The table lists the volume per atom, band gap and density of states near the Fermi level of 10 crystals that contain lithium. All values were calculated with vdW-DF-cx in SIESTA.

| crystal | structure | volume per atom (Å³) | band gap (eV) | DOS within 0.2 eV of the Fermi level (states/eV per atom) |
|---|---|---|---|---|
| LiGaGe | half-Heusler | 18.31 | 0.000 | 0.03 |
| LiInGe | half-Heusler | 21.49 | 0.000 | 0.04 |
| LiMgPdSn | F-43m | 17.15 | 0.000 | 0.27 |
| Li2GaRh | F-43m | 13.43 | 0.000 | 0.33 |
| Li2SnPbS5 | P3m1 | 20.39 | 0.000 | 0.34 |
| NaLiNbO2 | P3m1 | 12.74 | 0.000 | 0.35 |
| Li2InPd | F-43m | 16.29 | 0.000 | 0.38 |
| LiMg | R-3m | 21.30 | 0.000 | 0.41 |
| LiMgAl | half-Heusler | 21.58 | 0.000 | 0.50 |
| LiIr | WC type | 13.26 | 0.000 | 0.65 |

Of all entries, LiMgAl has the largest volume per atom: 21.58 Å³. At the other end is NaLiNbO2, with 12.74 Å³. The volume per atom does not predict the density of states near the Fermi level here. No clear tendency is visible.

Same volume per atom, nearly: 21.49 Å³ for LiInGe, 21.58 Å³ for LiMgAl. The density of states near the Fermi level, however, is 0.04 states/eV per atom and 0.50 states/eV per atom. Crystals that contain magnesium: 3 entries, mean volume per atom 20.01 Å³. All others: mean volume per atom 16.56 Å³.